Listed below are 12 crystals of space group R3m that contain carbon together with their density of states near the Fermi level, lattice parameter a and Fermi velocity. These quantities were computed with AM05, and the calculations were run in VASP.

| crystal | DOS within 0.2 eV of the Fermi level (states/eV per atom) | a (Å) | mean Fermi velocity (×10⁵ m/s) |
|---|---|---|---|
| HfMoCN | 0.36 | 3.1277 | 5.399 |
| TiWCN | 0.34 | 3.0204 | 6.315 |
| NbSiC2 | 0.47 | 3.1879 | 3.363 |
| TaSiC2 | 0.38 | 3.1864 | 3.758 |
| ZrTaCN | 0.29 | 3.1767 | 7.658 |
| TiVCN | 0.41 | 2.9443 | 4.369 |
| TaVCN | 0.43 | 3.0350 | 4.684 |
| TiMoCN | 0.38 | 3.0114 | 5.320 |
| TiTaCN | 0.33 | 3.0640 | 6.804 |
| ZrMoCN | 0.36 | 3.1527 | 5.084 |
| TiNbCN | 0.34 | 3.0650 | 6.335 |
| TaVSiC | 0.88 | 2.9933 | 3.510 |

Of all the entries, NbSiC2 shows the largest lattice parameter a (3.1879 Å), while TiVCN shows the smallest lattice parameter a (2.9443 Å). The density of states near the Fermi level does not follow the lattice parameter a in any recognizable way across the crystals listed. For the crystals TiVCN 2.9443 Å, TiNbCN 3.0650 Å, TiTaCN 3.0640 Å, related by substitution of one element down a group of the periodic table, the lattice parameter a follows no monotonic course.

Calculations of this kind do not establish whether all of these crystals can be synthesized, and some of them exist only as theoretical structures.